# Mean nearest-neighbour distance and formation energy of crystals that contain arsenic

In this section I turn to 9 crystals that contain arsenic. Their mean nearest-neighbour distance and formation energy, as listed below, come from calculations with PET-OMat-S that I carried out in UPET 0.3.1.

| crystal | mean nearest-neighbour distance (Å) | formation energy (eV/atom) |
|---|---|---|
| In3As2N (Imm2) | 2.363 | -0.045 |
| Ga5As2P3 (R3m) | 2.407 | -0.376 |
| AlInAs2 (Pmn2_1) | 2.522 | -0.346 |
| Ta3Nb2VAs3P3 (C2) | 2.533 | -0.705 |
| LaNi2As2 (I4/mmm) | 2.549 | -0.832 |
| Al3GaSb2As2 (Fmm2) | 2.557 | -0.264 |
| In7As2P5 (Imm2) | 2.592 | -0.228 |
| In7As6P (R3) | 2.647 | -0.232 |
| Ce2GaSb4As (I4mm) | 3.160 | -0.567 |

Of the crystals in the table, In3As2N has the highest formation energy, -0.045 eV/atom, and LaNi2As2 the lowest, -0.832 eV/atom. I have looked for a pattern linking mean nearest-neighbour distance and formation energy in these data and found none that is clear. Averaged over the 4 crystals that contain indium, the formation energy is -0.213 eV/atom. For the remaining crystals the mean is -0.549 eV/atom.